Values of bulk modulus, elastic constant C33 and shear modulus in a set of crystals of four elements

The table lists the bulk modulus, elastic constant C33 and shear modulus of 7 crystals of four elements, calculated with BEEF-vdW in VASP.

\begin{tabular}{lrrrr}
\hline
crystal & structure & bulk modulus (GPa) & C33 (GPa) & shear modulus (GPa) \\
\hline
Al4Co2RhRu & I4/mmm & 185 & 333.3 & 118 \\
GaBAsP & R3m & 91 & 230.6 & 70 \\
Al4Co2AgRu & I4/mmm & 159 & 203.2 & 86 \\
Ca6SiGeO2 & P4/mmm & 56 & 121.1 & 49 \\
BaBiAsO6 & P312 & 80 & 98.3 & 36 \\
AlGaIn2Sb4 & P-4m2 & 39 & 58.7 & 22 \\
Mg2Al2Te2S3 & P-3m1 & 23 & 21.8 & 14 \\
\hline
\end{tabular}

Mg2Al2Te2S3 sits at the bottom of the elastic constant C33 range with 21.8 GPa, and Al4Co2RhRu at the top with 333.3 GPa. In most cases, the higher the elastic constant C33, the higher the shear modulus. The trend does not hold for GaBAsP and Al4Co2AgRu, among others: GaBAsP has the higher elastic constant C33 of the two (230.6 GPa against 203.2 GPa) but a lower shear modulus (70 GPa against 86 GPa).